The table lists the mean nearest-neighbour distance, formation energy and effective electron mass of 12 crystals that contain copper, calculated with r2SCAN in the unnamed plane-wave code.

| crystal | structure | mean nearest-neighbour distance (Å) | formation energy (eV/atom) | electron mass (mₑ) |
|---|---|---|---|---|
| Na3CuI4 | P-43m | 2.800 | -1.1913 | 0.317 |
| Mg2GaCuSe4 | I-42m | 2.465 | -0.9935 | 0.166 |
| HfCu2Se3 | C2/m | 2.437 | -0.8571 | 0.804 |
| Na2CuPS4 | I-4 | 2.296 | -0.8266 | 1.708 |
| LiCuS | P6_3/mmc | 2.421 | -0.8093 | 0.212 |
| HfZnCu2Se4 | I-4 | 2.444 | -0.7479 | 0.543 |
| Ga2Cu2SeS3 | C2 | 2.304 | -0.6879 | 0.149 |
| TlCu7O4 | C2/m | 1.896 | -0.5034 | 0.220 |
| Ga2CuAgTe2S2 | C2 | 2.429 | -0.4567 | 0.119 |
| AlCu2BSe4 | I-4 | 2.208 | -0.4561 | 0.161 |
| GaCu2BSe4 | I-4 | 2.211 | -0.3705 | 0.134 |
| Cu2GeSe2S | Cmc2_1 | 2.300 | -0.3168 | 0.074 |

As a rule, a higher formation energy goes with a smaller effective electron mass, though not in every case. The tendency does not hold for HfZnCu2Se4 and Mg2GaCuSe4. The formation energy of HfZnCu2Se4, -0.7479 eV/atom, is higher than that of Mg2GaCuSe4, -0.9935 eV/atom, but its effective electron mass, 0.543 mₑ, is larger than the 0.166 mₑ of Mg2GaCuSe4. A further case is given by Na2CuPS4, whose formation energy is -0.8266 eV/atom and thus higher than that of Na3CuI4 (-1.1913 eV/atom). Its effective electron mass, however, is larger: 1.708 mₑ for Na2CuPS4 against 0.317 mₑ for Na3CuI4. The effective electron mass ranges from 0.074 mₑ for Cu2GeSe2S to 1.708 mₑ for Na2CuPS4.